## Volume per atom, Young's modulus, Debye temperature and Poisson's ratio of crystals of space group Pm-3m

We calculate the volume per atom, Young's modulus, Debye temperature and Poisson's ratio of 10 crystals of space group Pm-3m. We use PBE and run the calculations in VASP. The table below shows the results.

```
crystal   volume per atom (Å³)  Young's modulus (GPa)  elastic Debye temperature (K)  Poisson's ratio
La3AlC                   28.16                   86.8                          276.6           0.2428
Zr3HfN4                  12.02                  378.1                          598.4           0.2534
Na4Br3F                  24.72                   32.0                          236.3           0.2538
Na4ICl3                  26.34                   30.2                          240.3           0.2611
Pb4SeS3                  27.93                   72.6                          214.2           0.2621
Na8S3O                   21.29                   41.5                          348.4           0.2706
Ba3CdO4                  20.39                   91.7                          296.4           0.2858
Nb4CN3                   10.90                  391.1                          648.1           0.2885
MgZn3O4                  10.07                  193.4                          548.2           0.3019
Ba3CaCl8                 31.39                   26.2                          183.1           0.3607
```

As a rule, a higher Debye temperature comes with a smaller volume per atom. The rule is a tendency, not a law. An exception is La3AlC against Na4Br3F: La3AlC has the higher Debye temperature of the two (276.6 K against 236.3 K), yet its volume per atom of 28.16 Å³ is larger than that of Na4Br3F (24.72 Å³). At the top of the volume per atom scale stands Ba3CaCl8, with 31.39 Å³. At the bottom stands MgZn3O4, with 10.07 Å³.

Measured volumes are usually slightly smaller than those from PBE. So the densities from PBE are slightly too low.